Band gap on the k-point mesh and volume per atom across crystals of space group R3m that contain cobalt

Here we have 12 crystals of space group R3m that contain cobalt, and the table gives their band gap on the k-point mesh and volume per atom as we calculate them with PBE+U in VASP. Gaps under 0.1 eV are given as zero.

```
crystal      gap on the k-point mesh (eV)  volume per atom (Å³)
Gd3MgCo8                              0.0                 15.23
Gd13Mg7Co4                            0.0                 26.16
SmGdFe4Co13                           0.0                 13.01
YZn3CoO6                              0.3                 12.49
Mn3CoAg2O8                            0.4                 11.79
Nb4Co3O13                             2.4                 15.27
Co3Ni2AgO8                            0.2                 10.31
LiCr3Co2O8                            0.0                 10.27
LiFe3Co2O8                            0.0                 10.43
Co3PO7                                1.1                 11.37
LiAl3Co2O8                            1.0                  9.54
LiCo2Rh3O8                            0.0                 10.82
```

Gd13Mg7Co4 has the largest volume per atom in the table, 26.16 Å³, and LiAl3Co2O8 has the smallest, 9.54 Å³. Band gap on the k-point mesh goes up and down with no clear relation to volume per atom in these crystals. With 15.23 Å³ for Gd3MgCo8 and 15.27 Å³ for Nb4Co3O13, the volume per atom barely differs, yet we get 0.0 eV and 2.4 eV for the band gap on the k-point mesh. These calculations do not tell us whether all of these crystals can be made, and some of them exist only on paper.